Each of the 18 point defects in crystals that contain nitrogen below was calculated with SevenNet-0 in SevenNet, and the table gives the resulting change in volume per atom and distance to the site's neighbours.

| crystal | crystal structure | defect | change in volume (%) | mean distance to neighbours (Å) |
|---|---|---|---|---|
| P3N5 | Imm2 | 16.7% Si | 2.68 | 1.70 |
| HfSi2N4 | Cc | 12.5% O | 0.44 | 1.75 |
| ScGaN2 | P3m1 | Si-doped, cell of 36 atoms | -1.38 | 1.81 |
| TaNbAl2N4O2 | P1 | 25% C | 3.75 | 1.98 |
| ScAl5N6 | R3 | C-doped, cell of 24 atoms | 0.97 | 1.99 |
| MgMnMo2N4 | P-3m1 | 6.25% C | -0.16 | 2.08 |
| CrMoN2 | P6_3/mmc | 25% Ti | -0.29 | 2.08 |
| Ti2N | I4_1/amd | Mo-doped, cell of 30 atoms | -0.26 | 2.14 |
| Al2GaN3 | P-3m1 | O-doped, cell of 48 atoms | 0.66 | 2.15 |
| TaNbVN3 | P3m1 | Hf-doped, cell of 24 atoms | 0.57 | 2.24 |
| TiNb3N4 | P-6m2 | 6.25% C | 0.28 | 2.24 |
| ZrHfN2 | P-6m2 | 12.5% C | 0.91 | 2.29 |
| YSc2N3 | P-3m1 | C-doped, cell of 24 atoms | 0.94 | 2.30 |
| ZrN | rock salt | In-doped, cell of 32 atoms | 0.33 | 2.36 |
| HfN | rock salt | F-doped, cell of 32 atoms | 1.29 | 2.46 |
| Sc2GaN3 | Immm | 6.67% Si | 4.26 | 2.49 |
| MoN | P6_3/mmc | 25% Sn | 14.83 | 2.74 |
| Ba3AsN | Pm-3m | 12.5% Te | -0.05 | 3.97 |

Knowing the distance to the site's neighbours of a crystal in this set says little about its change in volume per atom.